**Computed electron affinity, ionisation energy and minimum direct gap for films with (001) faces that contain oxygen**

Calculations with HSE06 in the unnamed code were carried out for 6 films with (001) faces that contain oxygen. The resulting electron affinity, ionisation energy and minimum direct gap are summarized in the table. Prior to these calculations, the structures were relaxed with PBE.

| crystal | crystal structure | film | electron affinity (eV) | ionisation energy (eV) | minimum direct gap (eV) |
|---|---|---|---|---|---|
| CO2(001) | P4_12_12 | 12.7 Å | 2.85 | 10.57 | 7.85 |
| Zr3HfO8(001) | Immm | 10.4 Å | 3.78 | 7.97 | 4.30 |
| Mg3Zn2O5(001) | Immm | 15.1 Å | 3.77 | 6.51 | 2.76 |
| In2WO6(001) | P4_2/mnm | 9.6 Å | 2.96 | 5.80 | 2.83 |
| Mg2ZnO3(001) | Immm | 13.6 Å | 2.40 | 5.28 | 2.87 |
| RbBiO2(001) | C2/c | 10.1 Å | 1.81 | 5.02 | 3.21 |

A broad positive relation between ionisation energy and electron affinity is seen: the crystals with a higher ionisation energy mostly show a larger electron affinity. One deviation is seen for CO2(001) compared with Mg3Zn2O5(001): the ionisation energy is higher for CO2(001) (10.57 eV) than for Mg3Zn2O5(001) (6.51 eV), whereas the electron affinity of CO2(001) (2.85 eV) is smaller than that of Mg3Zn2O5(001) (3.77 eV). The highest ionisation energy in the table is found for CO2(001) (10.57 eV), and the lowest ionisation energy for RbBiO2(001) (5.02 eV).